Lattice parameter a, longitudinal speed of sound and transverse speed of sound for a set of crystals of the Cu3Au type

SevenNet calculations with SevenNet-l3i5 gave the lattice parameter a, longitudinal speed of sound and transverse speed of sound of the 7 crystals of the Cu3Au type in the table. The mean atomic mass is taken from the formula, not computed.

```
crystal  a (Å)  mean atomic mass (u)  longitudinal speed of sound (km/s)  transverse speed of sound (km/s)
ScGa3     4.12                  63.5                                 3.9                               1.8
Zn3Mo     3.89                  73.0                                 4.7                               2.0
Ir3Si     3.83                 151.2                                 5.1                               2.3
Ni3Ir     3.60                  92.1                                 5.4                               2.7
AgPt3     4.01                 173.3                                 3.8                               1.7
CaSn3     4.78                  99.1                                 3.0                               1.1
Cu3Pt     3.72                  96.4                                 4.5                               2.2
```

A higher transverse speed of sound generally goes with a higher longitudinal speed of sound here, though not in every case. Not every pair fits. Although the transverse speed of sound of Cu3Pt is higher than that of Zn3Mo (2.2 km/s, 2.0 km/s), its longitudinal speed of sound, 4.5 km/s, is lower than the 4.7 km/s of Zn3Mo. The highest transverse speed of sound belongs to Ni3Ir, at 2.7 km/s, and the lowest transverse speed of sound to CaSn3, at 1.1 km/s.